Using VASP with PBE+D4, we calculated the density, mean nearest-neighbour distance and lattice parameter c of 13 crystals with the wurtzite structure. Here are the numbers. The mean atomic mass is not a calculated result. It follows directly from the formula.

```
crystal  density (g/cm³)  mean nearest-neighbour distance (Å)  mean atomic mass (u)  c (Å)
InSb                 5.6                                2.830                   118   7.60
CdTe                 5.8                                2.822                   120   7.56
AlSb                 4.2                                2.662                    74   7.15
GaSb                 5.6                                2.643                    96   7.11
InAs                 5.5                                2.644                    95   7.09
CdSe                 5.5                                2.650                    96   7.07
CdS                  4.8                                2.537                    72   6.76
BiSb                 6.8                                2.969                   165   6.65
GaAs                 5.3                                2.450                    72   6.59
ZnSe                 5.3                                2.452                    72   6.58
GaP                  4.2                                2.349                    50   6.31
ZnO                  5.6                                1.987                    41   5.26
BN                   3.5                                1.560                    12   4.20
```

- For the lattice parameter c, the range runs from 4.20 Å for BN up to 7.60 Å for InSb.
- Broadly speaking, the crystals whose mean nearest-neighbour distance is larger are also the ones whose lattice parameter c is larger.
- One exception is BiSb compared with GaSb: BiSb has the larger mean nearest-neighbour distance of the two (2.969 Å against 2.643 Å), yet its lattice parameter c is smaller (6.65 Å against 7.11 Å).